## Minimum optical phonon frequency and maximum zone-centre phonon frequency without LO shift of crystals that contain scandium

This exercise uses 11 crystals that contain scandium. Their minimum optical phonon frequency and maximum zone-centre phonon frequency without LO shift come from calculations with PET-MAD-S 1.6 in UPET 0.3.1. The mean atomic mass is not a calculated result. It follows from the formula.

| crystal | structure | min. optical phonon at Γ (cm⁻¹) | max. phonon at Γ, no LO shift (cm⁻¹) | mean atomic mass (u) |
|---|---|---|---|---|
| ScPt3 | Cu3Au type | 116.4 | 212 | 158 |
| Sc2Sb2Te5Se | Pm | 43.3 | 241 | 105 |
| ScTi4TaGa8 | C2/m | 44.0 | 330 | 70 |
| Sc4Cu4Se7S | Imm2 | 20.9 | 336 | 64 |
| Sc2TiAgN4 | P-6m2 | 93.4 | 629 | 38 |
| Y2ScBN4 | P2/m | -643.3 | 692 | 36 |
| Sc2AlInN4 | R3m | 120.7 | 722 | 36 |
| Y2Sc5AlN8 | P4/mmm | -256.5 | 645 | 34 |
| Sc3GaN4 | Pm | 95.6 | 657 | 33 |
| YSc2Al3N6 | Cm | -59.1 | 764 | 29 |
| Sc3AlN4 | I4/mmm | 62.4 | 612 | 27 |

The minimum optical phonon frequency ranges from -643.3 cm⁻¹ for Y2ScBN4 to 120.7 cm⁻¹ for Sc2AlInN4. In this table, knowing the maximum zone-centre phonon frequency without LO shift does not tell us much about the minimum optical phonon frequency. The mean minimum optical phonon frequency is -319.6 cm⁻¹ for the 3 crystals that contain yttrium. For the others it is 74.6 cm⁻¹.

Some entries in the table carry a minus sign. These are imaginary frequencies, written as negative numbers. We conclude that the structure is not stable in this form. Keep in mind that calculations of this kind cannot tell us whether every crystal here can be made. Some are known only on paper.